### Calculated density of states near the Fermi level, volume per atom and formation energy of crystals that contain ruthenium

We ran TPSS calculations in VASP on 12 crystals that contain ruthenium and collected their density of states near the Fermi level, volume per atom and formation energy in the table below.

<table>
<tr><th>crystal</th><th>structure</th><th>DOS within 0.2 eV of the Fermi level (states/eV per atom)</th><th>volume per atom (Å³)</th><th>formation energy (eV/atom)</th></tr>
<tr><td>IrRu</td><td>CsCl type</td><td>1.465</td><td>14.608</td><td>0.605</td></tr>
<tr><td>PtRu2</td><td>P-62m</td><td>1.176</td><td>14.115</td><td>0.064</td></tr>
<tr><td>VRu3</td><td>Cu3Au type</td><td>1.169</td><td>13.474</td><td>-0.074</td></tr>
<tr><td>TaRu</td><td>CsCl type</td><td>1.506</td><td>15.742</td><td>-0.270</td></tr>
<tr><td>Ti2RuMo2</td><td>I4/mmm</td><td>0.495</td><td>15.098</td><td>-0.422</td></tr>
<tr><td>Ru3WSi2</td><td>P4/mmm</td><td>0.369</td><td>13.181</td><td>-0.505</td></tr>
<tr><td>Ru3MoSi2</td><td>P4/mmm</td><td>0.392</td><td>13.139</td><td>-0.513</td></tr>
<tr><td>CoRuSi2</td><td>P4/mmm</td><td>0.441</td><td>11.495</td><td>-0.579</td></tr>
<tr><td>NbRu3Si2</td><td>P4/mmm</td><td>0.527</td><td>13.501</td><td>-0.588</td></tr>
<tr><td>TaRu3Si2</td><td>P4/mmm</td><td>0.543</td><td>13.504</td><td>-0.605</td></tr>
<tr><td>TiAlPtRu</td><td>P4mm</td><td>0.510</td><td>14.473</td><td>-0.875</td></tr>
<tr><td>TiRuBi2O6</td><td>C2/m</td><td>0.353</td><td>12.584</td><td>-1.481</td></tr>
</table>

The highest density of states near the Fermi level belongs to TaRu, with 1.506 states/eV per atom, and the lowest density of states near the Fermi level to TiRuBi2O6, with 0.353 states/eV per atom. If you sort by volume per atom, you will see the density of states near the Fermi level climb along with it for most of the crystals, though not for every one.

For Ti2RuMo2 and VRu3 the rule breaks down. The volume per atom is 15.098 Å³ for Ti2RuMo2 and 13.474 Å³ for VRu3, while the density of states near the Fermi level is 0.495 states/eV per atom for Ti2RuMo2 and 1.169 states/eV per atom for VRu3, so the density of states near the Fermi level of Ti2RuMo2 is lower. For VRu3 the volume per atom is 13.474 Å³ and the density of states near the Fermi level is 1.169 states/eV per atom. For NbRu3Si2 the volume per atom is almost the same, 13.501 Å³, but the density of states near the Fermi level is 0.527 states/eV per atom.